### Calculated density and mean nearest-neighbour distance for crystals that contain scandium

Density and mean nearest-neighbour distance were calculated for 15 crystals that contain scandium with SevenNet-0 in SevenNet and are collected below. The mean atomic mass column comes from the formula, not from the calculations.

| crystal | structure | density (g/cm³) | mean nearest-neighbour distance (Å) | mean atomic mass (u) |
|---|---|---|---|---|
| ScZnTlC2 | P-4m2 | 6.9 | 2.297 | 68 |
| YSc2In2N5 | R3m | 6.2 | 2.319 | 48 |
| Mg2ScPO2 | I4/mmm | 3.1 | 2.188 | 26 |
| LuScNb2O8 | P2 | 5.9 | 1.977 | 44 |
| ScAl2BiO6 | I-42m | 6.5 | 1.977 | 40 |
| Sc2AlIn3N6 | P1 | 5.2 | 2.037 | 45 |
| ScFeBiSbO6 | R3 | 6.4 | 2.050 | 53 |
| YSc3AlN5 | R3m | 4.6 | 2.233 | 32 |
| ScInO3 | R-3 | 5.5 | 2.102 | 42 |
| ScCuS2 | R-3m | 3.3 | 2.251 | 43 |
| Sc3CdAg2Sn3 | Amm2 | 6.8 | 2.867 | 91 |
| Sc3GaO6 | R32 | 4.3 | 2.045 | 30 |
| ScVGe4 | F222 | 6.5 | 2.695 | 64 |
| ScCuS2 | I-42d | 3.3 | 2.377 | 43 |
| Sc5AlIn2N8 | P2 | 5.4 | 2.198 | 37 |

- Of all entries, ScZnTlC2 has the highest density and Mg2ScPO2 the lowest (6.9 g/cm³ and 3.1 g/cm³).
- Where the density is higher, the mean atomic mass is mostly higher too.
- ScAl2BiO6 and Sc2AlIn3N6 go against the trend. Density: 6.5 g/cm³ and 5.2 g/cm³. Mean atomic mass: 40 u and 45 u, so the mean atomic mass of ScAl2BiO6 is lower.
- Density of Sc2AlIn3N6 is below that of ScAl2BiO6 while its atoms are heavier. Explanation: more volume per atom, 14.54 Å³ for Sc2AlIn3N6 and 10.28 Å³ for ScAl2BiO6.
- One more deviation concerns Sc5AlIn2N8 and ScCuS2 (R-3m). Of the two, Sc5AlIn2N8 has the higher density, 5.4 g/cm³ to 3.3 g/cm³. Its mean atomic mass (37 u) is nevertheless lower than that of ScCuS2 (R-3m) (43 u).
- For ScCuS2 (R-3m) the mean atomic mass is higher than for Sc5AlIn2N8, yet ScCuS2 (R-3m) has the lower density. Its atoms occupy 21.90 Å³ each, those of Sc5AlIn2N8 11.46 Å³.